Mean nearest-neighbour distance, minimum direct gap, electron affinity and surface energy for films with (10-10) faces

For 7 films with (10-10) faces we ran PBE calculations in CP2K 2026.2. The table shows the resulting mean nearest-neighbour distance, minimum direct gap, electron affinity and surface energy.

| crystal | crystal structure | film | mean nearest-neighbour distance (Å) | minimum direct gap (eV) | electron affinity (eV) | surface energy (J/m²) |
|---|---|---|---|---|---|---|
| CuCl(10-10) | wurtzite | 9.9 Å | 2.291 | 1.2 | 4.234 | -0.148 |
| InN(10-10) | wurtzite | 6.1 Å | 2.104 | 0.7 | 4.610 | 1.101 |
| InP(10-10) | wurtzite | 7.2 Å | 2.532 | 1.2 | 4.176 | 0.500 |
| AlN(10-10) | P6_3/mmc | 11.4 Å | 1.897 | 1.9 | 2.718 | 1.864 |
| HgSe(10-10) | P3_221 | 8.7 Å | 2.540 | 1.1 | 4.420 | 0.383 |
| CdTe(10-10) | wurtzite | 4.0 Å | 2.805 | 1.9 | 3.188 | 0.175 |
| PtTe2(10-10) | CdI2 type | 3.5 Å | 2.686 | 1.0 | 4.207 | 0.292 |

On the whole, a larger electron affinity goes with a smaller minimum direct gap in this table. Expect some exceptions. Not every pair follows this. For CuCl(10-10) the electron affinity is 4.234 eV and the minimum direct gap is 1.2 eV. For PtTe2(10-10) they are 4.207 eV and 1.0 eV. So the larger electron affinity here comes with the larger minimum direct gap.